### Change in volume per atom, distance to the site's neighbours and substitution energy for a set of point defects in crystals that contain iron

We consider here 14 point defects in crystals that contain iron, whose change in volume per atom, distance to the site's neighbours and substitution energy were computed with PET-OMat-S in UPET 0.3.1 and are listed in the table that follows.

| crystal | crystal structure | defect | change in volume (%) | mean distance to neighbours (Å) | substitution energy (eV) |
|---|---|---|---|---|---|
| FeCu2GeS4 | I-42m | Ga-doped, cell of 32 atoms | 0.1 | 2.3180 | -1.0 |
| BaAl9Fe2 | P6/mmm | Co-doped, cell of 24 atoms | -0.5 | 2.4804 | -0.7 |
| FePd3 | Cu3Au type | Mn-doped, cell of 32 atoms | 0.3 | 2.7691 | -0.6 |
| Fe3CoNi2 | Pmmm | Ga-doped, cell of 36 atoms | 0.7 | 2.5513 | -0.5 |
| LuFe2 | cubic Laves | Ni-doped, cell of 24 atoms | 0.5 | 2.5593 | -0.4 |
| Zr2V3Fe | R-3m | Ti-doped, cell of 24 atoms | -1.2 | 3.0008 | 0.0 |
| FeNi3 | Cu3Au type | Pd-doped, cell of 32 atoms | 1.5 | 2.5554 | 0.2 |
| FePd | R-3m | Cr-doped, cell of 32 atoms | 0.3 | 2.7141 | 0.3 |
| Al2Fe | I4/mmm | Ga-doped, cell of 27 atoms | 0.2 | 2.7386 | 0.5 |
| In2FeS4 | spinel | Au-doped, cell of 28 atoms | 1.7 | 2.4899 | 0.5 |
| AlFe3 | Fm-3m | Cu-doped, cell of 32 atoms | 0.3 | 2.4843 | 0.6 |
| LiFeAs | P4/nmm | Ge-doped, cell of 24 atoms | 0.1 | 2.4070 | 0.7 |
| Fe2CoGe | F-43m | Ru-doped, cell of 32 atoms | 1.0 | 2.5214 | 1.1 |
| YFe2Si2 | I4/mmm | In-doped, cell of 25 atoms | 3.4 | 2.5330 | 2.7 |

Knowing the substitution energy of a crystal in this set would tell one little about its distance to the site's neighbours. The extremes of distance to the site's neighbours are found in Ti-doped Zr2V3Fe (3.0008 Å) and Ga-doped FeCu2GeS4 (2.3180 Å).

Only neutral defects are considered here, and their energies assume that atoms are exchanged with the pure elements.